For 16 crystals that contain caesium, the band gap on the k-point mesh and maximum atomic spin moment have been calculated with r2SCAN, using VASP 6.6.1. The results are collected in the table below. Before the present calculations, PBE+U had been used to relax the crystal structures. Zero stands for any gap under 0.1 eV. The mean atomic mass is included for reference. It is obtained from the formula and does not depend on the calculations.

| crystal | gap on the k-point mesh (eV) | max. spin moment of an atom (μB) | mean atomic mass (u) |
|---|---|---|---|
| CsScMnF6 (Imma) | 3.39 | 4.62 | 38.53 |
| CsNaMnO2 (Cccm) | 1.80 | 4.33 | 48.57 |
| Cs4K2Mn2O5 (C2/m) | 0.72 | 4.25 | 61.52 |
| Cs4FeSbO5 (Cm) | 0.76 | 3.86 | 71.75 |
| Cs2Rb2Mn2O5 (C2/c) | 0.19 | 3.67 | 56.97 |
| CsK2Fe2O4 (Cmcm) | 0.67 | 3.62 | 42.98 |
| CsRb2Co2F9 (P6_3/mmc) | 0.82 | 3.19 | 42.34 |
| CsZnCrF6 (Imma) | 2.45 | 2.87 | 40.47 |
| Cs4CdCo3F12 (C2) | 1.81 | 2.76 | 52.44 |
| CsNa2CoF5 (P4/mbm) | 1.98 | 2.70 | 36.98 |
| CsRb2CrO3 (P2_13) | 0.97 | 2.69 | 57.69 |
| Cs2Zn4Co2O7 (P4_2/mnm) | 0.60 | 2.56 | 50.48 |
| Cs2CoSnO3 (Pnma) | 1.47 | 2.54 | 70.21 |
| Cs2Ni6O7 (Pnnm) | 0.64 | 1.61 | 48.66 |
| CsLaVO4 (P4/nmm) | 0.96 | 0.95 | 55.25 |
| Cs2CaV4O12 (P4/mmm) | 2.70 | 0.00 | 36.93 |

Within this set of crystals, the maximum atomic spin moment gives no reliable indication of the mean atomic mass. A distinction can be drawn between the 4 crystals that contain manganese, with a mean maximum atomic spin moment of 4.22 μB, and the rest, with 2.45 μB. The maximum atomic spin moment ranges from 0.00 μB for Cs2CaV4O12 to 4.62 μB for CsScMnF6. CsNa2CoF5 and CsRb2CrO3 show that a similar maximum atomic spin moment need not imply a similar mean atomic mass: their maximum atomic spin moments are 2.70 μB and 2.69 μB, their mean atomic masses 36.98 u and 57.69 u.